Below are mean nearest-neighbour distance, maximum zone-centre phonon frequency without LO shift, effective hole mass and formation energy of 10 crystals that contain boron, all computed with PBE+D3(BJ) in VASP.

| crystal | structure | mean nearest-neighbour distance (Å) | max. phonon at Γ, no LO shift (cm⁻¹) | hole mass (mₑ) | formation energy (eV/atom) |
|---|---|---|---|---|---|
| GaBP2 | R3m | 2.0655 | 727.97 | 0.3 | -0.16 |
| LiBS2 | R3m | 1.9554 | 935.63 | 0.8 | -0.66 |
| GaBPN | P-6m2 | 1.8470 | 965.02 | 0.2 | -0.06 |
| Al2BAsN4 | Cm | 1.7622 | 910.78 | 1.0 | -0.57 |
| AlGaB2N4 | P-6m2 | 1.6787 | 1171.41 | 0.5 | -0.17 |
| AlBN2 | P-6m2 | 1.6560 | 1231.81 | 1.7 | -0.43 |
| B4PN3 | P-6m2 | 1.5714 | 1659.39 | 0.1 | -0.26 |
| B2PN | Cmm2 | 1.5591 | 1241.38 | 0.5 | -0.23 |
| B2PN | C2/m | 1.5580 | 1246.46 | 0.5 | -0.25 |
| GaB3PN3 | Pmm2 | 1.5527 | 1299.11 | 0.6 | -0.35 |

The largest effective hole mass belongs to AlBN2 (1.7 mₑ), the smallest to B4PN3 (0.1 mₑ). By and large, the crystals with the higher formation energy are those with the smaller effective hole mass. Against this tendency, the formation energy of AlGaB2N4 exceeds that of B4PN3 (-0.17 eV/atom against -0.26 eV/atom), while its effective hole mass is larger: 0.5 mₑ against 0.1 mₑ. Mean effective hole mass: 1.1 mₑ for the 3 crystals that contain aluminium, 0.4 mₑ for the rest. Calculations of this kind leave open whether all these crystals can be made. Some of them exist only on paper.